**Table of minimum direct gap and density for crystals that contain silicon**

This table holds calculated values of the minimum direct gap and density for 13 crystals that contain silicon. The calculations were done in VASP 6.6.1 at the MS-B86bl level.

\begin{tabular}{lrrr}
\hline
crystal & structure & minimum direct gap (eV) & density (g/cm³) \\
\hline
SiSn & P3m1 & 0.630 & 4.422 \\
SiGe & P3m1 & 1.076 & 3.899 \\
TiSi3O8 & Pmmm & 1.428 & 4.144 \\
MgSiAs2 & I-42d & 1.522 & 3.509 \\
CaSiAs2 & I-42d & 1.753 & 3.641 \\
SiSn6O8 & F-43m & 1.857 & 5.117 \\
ZrSiS4 & I4\_1/amd & 1.998 & 3.172 \\
SiPb6O8 & F-43m & 2.585 & 7.460 \\
SiGe6O8 & F-43m & 3.023 & 3.886 \\
SiC & P3m1 & 3.045 & 3.177 \\
Si3SnO8 & Pmmm & 3.358 & 5.025 \\
Si3GeO8 & Pmmm & 4.316 & 4.727 \\
SiO2 & C222\_1 & 6.269 & 2.077 \\
\hline
\end{tabular}

Among these crystals, SiPb6O8 has the highest density, at 7.460 g/cm³, and SiO2 the lowest density, at 2.077 g/cm³. For this set of crystals, the density and the minimum direct gap vary without any clear link between them. For SiGe6O8 3.886 g/cm³, SiSn6O8 5.117 g/cm³, SiPb6O8 7.460 g/cm³, which differ only in one element from the same group, the density increases from each crystal to the next.